Calculated net spin moment per atom and band gap are given here for 8 crystals that contain lithium. The method is r2SCAN, and the program is GPAW. The structures used here come from an earlier relaxation with PBEsol.

```json
[
  {"crystal": "LiVTe2 (R-3m)", "net moment per atom (μB)": 0.515, "band gap (eV)": 0.0},
  {"crystal": "Li2MnF6 (P4_2/mnm)", "net moment per atom (μB)": 0.333, "band gap (eV)": 3.5},
  {"crystal": "Li2MnF6 (Cmmm)", "net moment per atom (μB)": 0.333, "band gap (eV)": 1.5},
  {"crystal": "Cs2LiMoF6 (Fm-3m)", "net moment per atom (μB)": 0.300, "band gap (eV)": 3.0},
  {"crystal": "Rb2LiMoF6 (Fm-3m)", "net moment per atom (μB)": 0.300, "band gap (eV)": 2.9},
  {"crystal": "Li8VO6 (R-3)", "net moment per atom (μB)": 0.067, "band gap (eV)": 0.0},
  {"crystal": "Li2MnSiO4 (I-42m)", "net moment per atom (μB)": 0.000, "band gap (eV)": 2.6},
  {"crystal": "NaLiMn2O4 (Pmm2)", "net moment per atom (μB)": 0.000, "band gap (eV)": 1.6}
]
```

No clear link between the band gap and the net spin moment per atom appears in these data. The mean net spin moment per atom is 0.022 μB for crystals that contain oxygen. There are 3 of them. The remaining crystals average 0.356 μB.